The values in the following table, the Poisson's ratio and elastic constant C33 of 9 crystals of three elements, were obtained from PBEsol calculations in VASP. The column with the mean atomic mass comes from the formula of each crystal, not from the calculations.

| crystal | structure | mean atomic mass (u) | Poisson's ratio | C33 (GPa) |
|---|---|---|---|---|
| Mg3Te2Se | I-4m2 | 68 | 0.3583 | 47.2 |
| MgCdTe2 | R3m | 98 | 0.3518 | 61.3 |
| BaTeO4 | I4_1/a | 55 | 0.3266 | 80.4 |
| In2BSb3 | I-4m2 | 101 | 0.3215 | 86.6 |
| NbCu3S4 | I-42m | 51 | 0.4153 | 109.3 |
| CaPd2P2 | I4/mmm | 63 | 0.3191 | 218.0 |
| LiOsO3 | R3c | 49 | 0.2814 | 254.2 |
| MgSiN2 | P3m1 | 20 | 0.2786 | 324.0 |
| Co2NF | P-4m2 | 38 | 0.4274 | 332.2 |

At 332.2 GPa, the elastic constant C33 of Co2NF is the highest in the table. At the other end stands Mg3Te2Se, whose elastic constant C33 of 47.2 GPa is the lowest. Crystals with a higher elastic constant C33 tend to have a lower mean atomic mass. One exception is In2BSb3, which has a higher elastic constant C33 than Mg3Te2Se (86.6 GPa against 47.2 GPa) but a higher mean atomic mass (101 u against 68 u). Averaged over the 3 crystals that contain tellurium, the elastic constant C33 comes to 63.0 GPa. For the remaining crystals the mean is 220.7 GPa.